The following table gives the band gap and maximum zone-centre phonon frequency without LO shift of 6 crystals of space group I4/mcm, as calculated with LDA in SIESTA.

<table>
<tr><th>crystal</th><th>band gap (eV)</th><th>max. phonon at Γ, no LO shift (cm⁻¹)</th></tr>
<tr><td>InTe</td><td>0.00</td><td>188.0</td></tr>
<tr><td>In2Ni</td><td>0.00</td><td>220.7</td></tr>
<tr><td>GaTlTe2</td><td>0.00</td><td>225.7</td></tr>
<tr><td>SrTiO3</td><td>1.90</td><td>854.6</td></tr>
<tr><td>MgTiO3</td><td>2.11</td><td>901.6</td></tr>
<tr><td>MgHfO3</td><td>2.07</td><td>934.6</td></tr>
</table>

A tendency was apparent for the band gap to be larger in crystals whose maximum zone-centre phonon frequency without LO shift was higher. An exception to this tendency was MgHfO3: its maximum zone-centre phonon frequency without LO shift was higher than that of MgTiO3 (934.6 cm⁻¹ against 901.6 cm⁻¹), yet its band gap was smaller (2.07 eV against 2.11 eV). For the rest of the table the mean band gap was 0.00 eV, whereas for the 3 crystals that contain oxygen it was 2.03 eV.